# Computed minimum direct gap, surface energy, electron affinity and ionisation energy of films that contain hydrogen

We calculated the minimum direct gap, surface energy, electron affinity and ionisation energy of 6 films that contain hydrogen with PBE. The calculations were run in ABINIT, and the results are collected in the table below.

| crystal | crystal structure | film | minimum direct gap (eV) | surface energy (J/m²) | electron affinity (eV) | ionisation energy (eV) |
|---|---|---|---|---|---|---|
| RbH(001) | rock salt | 9.0 Å | 3.05 | 0.11 | 0.8 | 3.492 |
| CaH2(010) | Pnma | 8.9 Å | 3.34 | 0.65 | 1.2 | 4.462 |
| LiH(110) | rock salt | 14.2 Å | 3.06 | 0.73 | 1.4 | 4.393 |
| SrH2(111) | fluorite | 13.5 Å | 2.86 | 0.30 | 2.6 | 4.065 |
| AlH3(010) | Pnnm | 11.1 Å | 2.87 | 0.46 | 3.4 | 6.247 |
| Li2PdH4(101) | I4/mmm | 14.7 Å | 1.78 | 0.19 | 3.8 | 5.434 |

Of the crystals listed, CaH2(010) has the largest minimum direct gap, at 3.34 eV, and Li2PdH4(101) has the smallest minimum direct gap, at 1.78 eV. As a rule, crystals with a larger electron affinity have a smaller minimum direct gap, though the tendency is not strict. CaH2(010) and RbH(001) show an exception. The electron affinity is larger for CaH2(010) (1.2 eV, against 0.8 eV for RbH(001)), yet the minimum direct gap of CaH2(010) is larger: 3.34 eV against 3.05 eV.